Below are 9 crystals that contain molybdenum. Their longitudinal speed of sound, volume per atom and shear modulus were calculated using PET-OMAD-S as implemented in UPET.

```
crystal,structure,longitudinal speed of sound (km/s),volume per atom (Å³),shear modulus (GPa)
Ti2WMoSi4,Pmm2,6.1,14.30,64.34
PdMoGe,P-62m,5.5,14.84,76.09
NbWMo5,Fmm2,5.6,15.66,89.17
AgPtMo6,Pm-3,5.6,15.31,90.60
ReMo2,Fmmm,5.5,15.09,90.94
TaW2Mo,Cmm2,4.8,16.03,93.20
GaMo6P,Pm-3,6.5,14.39,127.24
WMoSi4,C2/m,7.2,13.33,163.64
ZrMo5N6,C2/m,8.0,10.14,184.98
```

Of these crystals, TaW2Mo has the largest volume per atom, at 16.03 Å³, whilst ZrMo5N6 has the smallest volume per atom, at 10.14 Å³. Crystals with a higher longitudinal speed of sound tend to have a smaller volume per atom. Not every pair fits. NbWMo5 has a longitudinal speed of sound of 5.6 km/s and PdMoGe one of 5.5 km/s, yet the volume per atom of NbWMo5 (15.66 Å³) is larger than that of PdMoGe (14.84 Å³).